In this table you will find 21 crystals of three elements. I computed their density and mean nearest-neighbour distance with PBEsol, running CP2K 2026.2. One column differs from the others: the mean atomic mass is given by the formula, not by the calculations.

```
crystal    structure  density (g/cm³)  mean atomic mass (u)  mean nearest-neighbour distance (Å)
Zr4Pt7Ge6      Im-3m            12.53                   127                                2.674
SiSn2Pb          R3m             5.84                   118                                2.712
ZrHfSe4         Cmmm             6.26                    98                                2.623
Sr2LiPt          R3m             4.89                    94                                2.867
BaZrSe3     P6_3/mmc             5.52                    93                                2.865
NbAlRh2       P4/mmm             9.38                    81                                2.627
TaAlNi2      Heusler            10.39                    81                                2.565
NiPdGe2       P2_1/m             8.64                    78                                2.405
HfMoN2           P-6            11.04                    76                                2.057
Si7Ge3Sn4       Imm2             4.20                    64                                2.492
AlBiO3           R3c             8.38                    57                                1.999
NbMoN2          Pmma             8.71                    54                                2.192
In3BN4          P3m1             6.37                    51                                1.943
TiNbC            R3m             6.33                    51                                2.121
LaNbO4        I4_1/a             5.84                    49                                1.975
Zr2HC           R-3m             6.44                    49                                2.305
HfSiO4      I4_1/amd             7.03                    45                                1.708
GeSnO4          Pmmm             6.24                    43                                1.981
TiGeC2        P6_3mc             4.74                    36                                2.011
TiSiS4      I4_1/amd             3.00                    34                                2.183
SrCN2           R-3m             3.11                    32                                1.585
```

Where the mean atomic mass is higher, the mean nearest-neighbour distance is mostly larger as well. Not every pair fits. For In3BN4 and TiSiS4 the mean atomic mass is 51 u and 34 u, the mean nearest-neighbour distance 1.943 Å and 2.183 Å, so In3BN4 has the smaller mean nearest-neighbour distance in spite of its higher mean atomic mass. Likewise, AlBiO3 has a higher mean atomic mass than Zr2HC, at 57 u compared with 49 u, while its mean nearest-neighbour distance, 1.999 Å, is smaller than that of Zr2HC, which is 2.305 Å.